# Crystals that contain tantalum: maximum zone-centre phonon frequency without LO shift, mean nearest-neighbour distance and shear modulus

Values of maximum zone-centre phonon frequency without LO shift, mean nearest-neighbour distance and shear modulus for 7 crystals that contain tantalum follow. They were calculated with PBE+D3(BJ) in the unnamed code.

```
crystal              max. phonon at Γ, no LO shift (cm⁻¹)  mean nearest-neighbour distance (Å)  shear modulus (GPa)
TaMoSe2S2 (P-6m2)                                     390                                2.496                 35.5
TaNbW2Se4S4 (P-6m2)                                   401                                2.500                 37.5
TaSn2SeS5 (Cm)                                        356                                2.492                 20.3
TaSnSe4 (P2/m)                                        219                                2.619                 22.5
TaWS4 (Pmma)                                          401                                2.423                 38.9
TaF5 (I4/m)                                           696                                1.907                 16.0
TaWS4 (Cm)                                            403                                2.422                 43.6
```

No clear link between maximum zone-centre phonon frequency without LO shift and shear modulus appears in these data. The mean shear modulus is 40.0 GPa among the 3 crystals that contain tungsten and 23.6 GPa among the others.